## Summary of band gap, volume per atom and lattice parameter c in crystals with the rutile structure

This table covers 11 crystals with the rutile structure. Their band gap, volume per atom and lattice parameter c were calculated in SIESTA 5.4.2 at the RPBE level.

| crystal | band gap (eV) | volume per atom (Å³) | c (Å) |
|---|---|---|---|
| SiO2 | 4.67 | 8.2 | 2.7087 |
| GeO2 | 0.48 | 10.2 | 2.9594 |
| TiO2 | 1.79 | 10.9 | 2.9858 |
| Ti2N | 0.00 | 12.7 | 3.0608 |
| RhO2 | 0.00 | 10.9 | 3.1347 |
| RuO2 | 0.00 | 10.9 | 3.1385 |
| NiF2 | 0.78 | 12.2 | 3.1784 |
| IrO2 | 0.00 | 11.1 | 3.1970 |
| CoF2 | 0.48 | 12.6 | 3.2885 |
| SnO2 | 0.00 | 13.3 | 3.3008 |
| VF2 | 0.85 | 13.4 | 3.3354 |

Of all entries, VF2 has the largest volume per atom, at 13.4 Å³, and SiO2 the smallest, at 8.2 Å³. Crystals with a larger volume per atom tend to have a larger lattice parameter c as well.

Ti2N runs against this trend: its volume per atom is larger than that of IrO2 (12.7 Å³ against 11.1 Å³), yet its lattice parameter c, at 3.0608 Å, is smaller than the 3.1970 Å of IrO2. For the 7 crystals that contain oxygen, the mean volume per atom is 10.8 Å³, compared with 12.7 Å³ for all other entries. In the series SiO2 8.2 Å³, GeO2 10.2 Å³, SnO2 13.3 Å³, each step down the group brings a rise in volume per atom.